A survey of crystals that contain phosphorus: computed bulk modulus and density

The table below collects the bulk modulus and density of 14 crystals that contain phosphorus, all of which were calculated at the r2SCAN+D3(BJ)-ATM level with the unnamed plane-wave code.

```
crystal        structure  bulk modulus (GPa)  density (g/cm³)
AsPO4               Cmcm               88.73            3.916
Al2In2SbAsP2        Pmm2               68.69            4.435
Al2InSbP2           P3m1               70.51            3.943
In2SbP             P-4m2               55.91            5.316
AlGa2As2P           P3m1               80.34            4.424
Al3AsP2             P3m1               87.47            2.859
Al3As2P           Cmc2_1               82.60            3.317
Ga3Sb2P            I-4m2               63.99            5.260
GaIn3As3P           Amm2               65.39            5.344
In3AsP2             Imm2               66.73            5.058
Al3AsP2             Imm2               87.59            2.860
InBPN               P3m1              140.35            5.144
AlGaAsP       I2_12_12_1               83.73            3.940
Al3AsP2           Cmc2_1               87.52            2.859
```

On the whole, the bulk modulus and the density move in opposite directions: where the bulk modulus is higher, the density is usually lower. One pair that goes against it is InBPN and Al3As2P. Although InBPN has the higher bulk modulus, 140.35 GPa compared with 82.60 GPa, its density of 5.144 g/cm³ is higher than the 3.317 g/cm³ of Al3As2P. A similar bulk modulus does not guarantee a similar density: AsPO4 and Al3AsP2 (P3m1), with 88.73 GPa and 87.47 GPa, have densities of 3.916 g/cm³ and 2.859 g/cm³. Some of the crystals considered here exist only on paper, and calculations of this kind do not reveal whether all of them can be made.